Listed are 11 crystals of four elements and their formation energies. The calculations used PBE and were carried out in Quantum ESPRESSO. The mean atomic mass is taken from the formula of each crystal. It is not a result of the calculations.

```
crystal	formation energy (eV/atom)	mean atomic mass (u)
Mg2TiSnO6 (R3)	-2.482	31
ZrHfS2O2 (Cmmm)	-2.334	61
La2TiBiO6 (P4/mmm)	-2.315	63
Ti2BiSbO6 (Cm)	-1.980	52
KSn2BiO6 (Pmm2)	-1.475	58
PtIr3Si3Ge (Pm)	-0.629	116
ZrPtSiGe (Pmn2_1)	-0.620	97
AlIn2AsP2 (P3m1)	-0.325	66
HgPbSeS (Pmm2)	-0.251	130
Al3Sb2As3P2 (R3m)	-0.116	61
GaAgB4C4 (P2/m)	0.187	27
```

The formation energy ranges from -2.482 eV/atom for Mg2TiSnO6 to 0.187 eV/atom for GaAgB4C4. Knowing the mean atomic mass of a crystal here says little about its formation energy.